We used UPET with PET-OMat-S to calculate the density, formation energy and mean nearest-neighbour distance of 14 crystals that contain vanadium, and the table summarizes what came out.

```
crystal    structure  density (g/cm³)  formation energy (eV/atom)  mean nearest-neighbour distance (Å)
Nb2VRe          P2/m             10.9                     -0.1214                               2.7254
HfV3          P4/mmm              8.8                      0.0843                               2.6576
Ta2V3Mo3        Pmm2             10.7                     -0.0635                               2.6561
VIr4W3          Imm2             18.9                     -0.2446                               2.6516
VMoSi3Ge        Amm2              6.1                     -0.3399                               2.6100
V3Ga            Cmmm              6.7                     -0.0847                               2.5972
ScVMnCo         P4mm              6.4                     -0.1747                               2.5348
VNi3            Pmmn              8.4                     -0.2466                               2.4802
Mg2VBiN4       I-4m2              6.6                     -0.2330                               2.1540
VBe12         I4/mmm              2.4                     -0.1282                               2.1489
V2PN            R-3m              5.4                     -0.8441                               2.1465
V8Al2C3N3       P3m1              5.4                     -0.7591                               2.1099
Hf3V5N8         Pmm2              9.6                     -1.2727                               2.1017
VBC2            P3m1              3.9                      0.4288                               1.7618
```

- As a rule, though not in every case, the crystals with a higher density are also those with a larger mean nearest-neighbour distance.
- Hf3V5N8 and VMoSi3Ge go against this tendency: with a density of 9.6 g/cm³, Hf3V5N8 exceeds VMoSi3Ge (6.1 g/cm³) in this respect, yet its mean nearest-neighbour distance, 2.1017 Å, is smaller than that of VMoSi3Ge, 2.6100 Å.
- Of all the crystals listed, Nb2VRe has the largest mean nearest-neighbour distance (2.7254 Å) and VBC2 the smallest (1.7618 Å).